### Elastic constant C12 and formation energy calculated for crystals that contain chromium

Listed below are 8 crystals that contain chromium together with their elastic constant C12 and formation energy. Each value comes from a calculation with LDA in VASP.

```
crystal,C12 (GPa),formation energy (eV/atom)
MnCrGe2 (Heusler),155.76,0.0903
Cr3Ge2 (P-6m2),185.48,0.0355
MnCrAl2 (Heusler),143.62,-0.0412
VCr (CsCl type),161.96,-0.0932
Ti2MnCr (Heusler),147.97,-0.0981
Nb2Cr2CN (P4mm),246.80,-0.7166
CrWMo2N4 (P-3m1),239.49,-0.7934
HfCrW2N2 (P4mm),291.10,-0.8982
```

In most cases, a higher formation energy goes together with a lower elastic constant C12. Compare Cr3Ge2 and Ti2MnCr: the formation energy is higher for Cr3Ge2 (0.0355 eV/atom as opposed to -0.0981 eV/atom), yet the elastic constant C12 of Cr3Ge2 is higher, at 185.48 GPa against 147.97 GPa. Another exception is MnCrGe2 compared with MnCrAl2. The formation energy of MnCrGe2 is higher, at 0.0903 eV/atom versus -0.0412 eV/atom, but its elastic constant C12 (155.76 GPa) is higher than that of MnCrAl2 (143.62 GPa). Of the crystals in the table, HfCrW2N2 has the highest elastic constant C12, at 291.10 GPa, and MnCrAl2 has the lowest, at 143.62 GPa.